**Mean nearest-neighbour distance, work function and density of states near the Fermi level for a set of films that contain palladium**

The table below lists the mean nearest-neighbour distance, work function and density of states near the Fermi level of 13 films that contain palladium, all calculated with PBE in Quantum ESPRESSO.

| crystal | crystal structure | film | mean nearest-neighbour distance (Å) | work function (eV) | DOS within 0.2 eV of the Fermi level (states/eV per atom) |
|---|---|---|---|---|---|
| Ba2PdO3(010) | Immm | 6.2 Å | 2.2659 | 3.247 | 0.6 |
| NiPdSi2(010) | Pmc2_1 | 11.9 Å | 2.3500 | 4.297 | 0.5 |
| Pd2Si(10-10) | P-62m | 5.7 Å | 2.4072 | 4.679 | 0.3 |
| NiPdGe(001) | P4/nmm | 18.9 Å | 2.4402 | 4.313 | 0.2 |
| NiPd(100) | Pmmn | 6.7 Å | 2.4807 | 4.521 | 1.8 |
| Pd6SiGe2(10-10) | P-62m | 5.8 Å | 2.4882 | 4.594 | 0.4 |
| TiPdGe(10-10) | P-62m | 3.8 Å | 2.5740 | 4.540 | 1.3 |
| Cu3Pd(111) | Cu3Au type | 4.3 Å | 2.5803 | 4.940 | 0.4 |
| FePd(11-20) | R-3m | 6.8 Å | 2.5807 | 4.418 | 1.0 |
| SrZnPdSi2(100) | I-4m2 | 6.4 Å | 2.5850 | 3.803 | 0.4 |
| PdW2Si2Ge(010) | – | 8 Å, Pd at the surface | 2.6156 | 4.366 | 0.6 |
| HfPd2(110) | I4/mmm | 9.7 Å | 2.7277 | 4.299 | 0.6 |
| PdBi2(001) | C2/m | 22.4 Å | 2.8569 | 4.107 | 0.4 |

The work function does not follow the mean nearest-neighbour distance in any recognizable way across these crystals. Although the mean nearest-neighbour distance of Cu3Pd(111) (2.5803 Å) is close to that of SrZnPdSi2(100) (2.5850 Å), the work function is quite different: 4.940 eV for Cu3Pd(111) against 3.803 eV for SrZnPdSi2(100).